The table below gives the bulk modulus, shear modulus and mean nearest-neighbour distance of 11 crystals that contain magnesium, all calculated with PET-OMat-S in UPET.

```
crystal         structure  bulk modulus (GPa)  shear modulus (GPa)  mean nearest-neighbour distance (Å)
Mg3Zn2Cd3Se8           Pm               46.59                 17.9                                 2.56
Mg2CoNi4RhC2       I4/mmm              180.17                 75.3                                 2.07
MgHfAs2             I-42d               54.06                 14.5                                 2.61
MgZnTeSe               Cc               43.42                 18.6                                 2.57
LaMgAlAu            F-43m               60.49                 13.7                                 3.11
Ba2Mg4Pb3Sb         P-4m2               33.11                 17.6                                 3.11
LiMg4B3N6           Im-3m               94.76                 50.8                                 1.67
Mg2SiGeO6              R3              174.94                103.5                                 1.87
Mg3Ag2S4            P-43m               50.30                 14.7                                 2.54
MgAg3          Cu3Au type               74.76                 26.0                                 2.94
MgS           zinc blende               55.28                 19.6                                 2.47
```

Of all the crystals here, Mg2SiGeO6 has the highest shear modulus (103.5 GPa) and LaMgAlAu the lowest (13.7 GPa). On the whole, crystals with a higher shear modulus have a smaller mean nearest-neighbour distance, though not without exceptions. The trend breaks down for MgAg3 and Mg3Ag2S4. Although MgAg3 has the higher shear modulus of the two (26.0 GPa and 14.7 GPa), its mean nearest-neighbour distance is larger than that of Mg3Ag2S4 (2.94 Å and 2.54 Å). It is worth keeping in mind that some of these crystals exist only on paper, and calculations of this sort don't reveal which can be made.